### Exercise: comparing maximum zone-centre phonon frequency without LO shift and minimum optical phonon frequency across crystals that contain germanium

We start from a table of 18 crystals that contain germanium. For each one it gives the maximum zone-centre phonon frequency without LO shift and minimum optical phonon frequency, as calculated with PET-MAD-S 1.6 in UPET 0.3.1.

```
crystal      structure  max. phonon at Γ, no LO shift (cm⁻¹)  min. optical phonon at Γ (cm⁻¹)
WGe2O5            C2/m                                   957                             44.8
ZrSi2Ge3N8          C2                                   947                            125.7
Si5Ge2SnC4        P3m1                                   873                             59.7
GeSn5N8           R-3m                                   774                            111.2
Si5Ge2C3            C2                                   713                            182.4
Si5GeC2             Cm                                   706                            164.7
TlAgGeF6         F-43m                                   607                             24.0
Ge5Pb4C            R3m                                   601                             17.0
ZrHfGeN            R3m                                   518                            120.9
ZnCu2GeS4         Ama2                                   378                             57.1
Si3Ge5Pb2        I-4m2                                   375                             34.6
Hg2GeSnSb3P         P1                                   322                             20.4
MgGeAs2          I-42d                                   292                             79.2
Ti2NbGe6          C222                                   280                            106.9
HfTiGe2           Cmmm                                   266                            -47.0
Ge3Se2S          P-3m1                                   211                           -121.3
Ge4Se3S           Pmmm                                   185                           -148.6
Ge4Te3Se          C2/m                                   168                           -111.1
```

As a rule, the maximum zone-centre phonon frequency without LO shift and the minimum optical phonon frequency rise together here, although the rule need not hold for every pair. A case that runs against it is WGe2O5, whose maximum zone-centre phonon frequency without LO shift of 957 cm⁻¹ exceeds the 518 cm⁻¹ of ZrHfGeN, while its minimum optical phonon frequency of 44.8 cm⁻¹ is lower than the value for ZrHfGeN, 120.9 cm⁻¹. Of the crystals in the table, 3 contain selenium. Their mean minimum optical phonon frequency is -127.0 cm⁻¹, compared with 73.4 cm⁻¹ for all the others. The highest minimum optical phonon frequency in the table is that of Si5Ge2C3, at 182.4 cm⁻¹. At the other end stands Ge4Se3S, with -148.6 cm⁻¹.

The table reports imaginary phonon frequencies as negative numbers. When such a negative frequency appears, we conclude that the structure, as set up here, is not stable.